**Density of states near the Fermi level, change in volume per atom and distance to the site's neighbours of point defects in crystals that contain tungsten**

Calculated values of density of states near the Fermi level, change in volume per atom and distance to the site's neighbours for 16 point defects in crystals that contain tungsten follow. All runs used r2SCAN in VASP 6.6.1.

```
crystal   crystal structure                      defect  DOS within 0.4 eV of the Fermi level (states/eV per atom)  change in volume (%)  mean distance to neighbours (Å)
TiWN2                  P3m1                       25% O                                                      0.478                  −0.3                            2.152
WMoC                   Pnc2                       25% F                                                      0.574                   4.3                            2.315
WN                 P6_3/mmc  Ta-doped, cell of 32 atoms                                                      0.310                   0.4                            2.254
Ta3W3N4                P4mm                     12.5% O                                                      0.286                   0.2                            2.230
WMoSi3Ge               P4mm  Ga-doped, cell of 24 atoms                                                      0.202                   0.7                            2.678
W                       bcc  Zr-doped, cell of 32 atoms                                                      0.399                   0.8                            2.799
HfWN                   P31m   P-doped, cell of 27 atoms                                                      0.324                   3.6                            2.562
WSi2                 I4/mmm                      25% Ga                                                      0.278                   3.0                            2.647
WMo3C4             P6_3/mmc   O-doped, cell of 32 atoms                                                      0.289                  −0.1                            2.263
TiWSi2                P-6m2                    5.56% Ga                                                      0.468                   0.2                            2.786
TaW5N6                 P3m1                     5.56% O                                                      0.629                  −0.1                            2.173
WMo6C7                P-6m2                     5.56% V                                                      0.230                  −0.5                            2.174
Ir3W               P6_3/mmc  Ta-doped, cell of 24 atoms                                                      0.507                   0.4                            2.758
WP2                  Cmc2_1                     12.5% C                                                      0.230                  −4.7                            1.858
TiCo6W               P4/mmm  Zr-doped, cell of 32 atoms                                                      0.840                   1.5                            2.579
WMoSi4               P2_1/m                    6.25% Bi                                                      0.151                   4.3                            2.757
```

Zr-doped TiCo6W has the highest density of states near the Fermi level in the table (0.840 states/eV per atom), and WMoSi4 with 6.25% Bi has the lowest (0.151 states/eV per atom). Knowing the density of states near the Fermi level of a crystal in this table says little about its change in volume per atom. The density of states near the Fermi level averages 0.595 states/eV per atom over the 3 crystals that contain titanium and 0.339 states/eV per atom over all others.